### On the volume per atom, elastic constant C33, Poisson's ratio and elastic constant C44 of crystals of four elements

The table below lists the volume per atom, elastic constant C33, Poisson's ratio and elastic constant C44 of 8 crystals of four elements, as they were calculated with PET-OMat-S in UPET 0.3.1.

| crystal | volume per atom (Å³) | C33 (GPa) | Poisson's ratio | C44 (GPa) |
|---|---|---|---|---|
| Al5SbAs3P (R3m) | 24.211 | 134.1 | 0.258 | 33.2 |
| Cr2AlGaO6 (R3) | 9.849 | 324.9 | 0.273 | 114.4 |
| AlIn2Sb2P (I-4m2) | 30.878 | 68.7 | 0.283 | 31.0 |
| Cs3K3ZnSe4 (P6_3mc) | 37.756 | 19.2 | 0.311 | 6.8 |
| Mg5TeSe2S2 (I-4m2) | 26.671 | 52.7 | 0.347 | 21.5 |
| Nb4Co4NiRu (P4/mmm) | 14.171 | 252.3 | 0.375 | 64.2 |
| Mg2Cu4Te3S3 (P3m1) | 23.250 | 91.6 | 0.413 | 7.9 |
| NiAuPdSn (P3m1) | 18.622 | 187.1 | 0.420 | 24.7 |

The volume per atom and the elastic constant C33 largely ran against each other: a larger volume per atom usually came with a lower elastic constant C33. This did not hold for Al5SbAs3P and Mg2Cu4Te3S3. The volume per atom of Al5SbAs3P was larger (24.211 Å³ against 23.250 Å³), while its elastic constant C33 was higher (134.1 GPa against 91.6 GPa).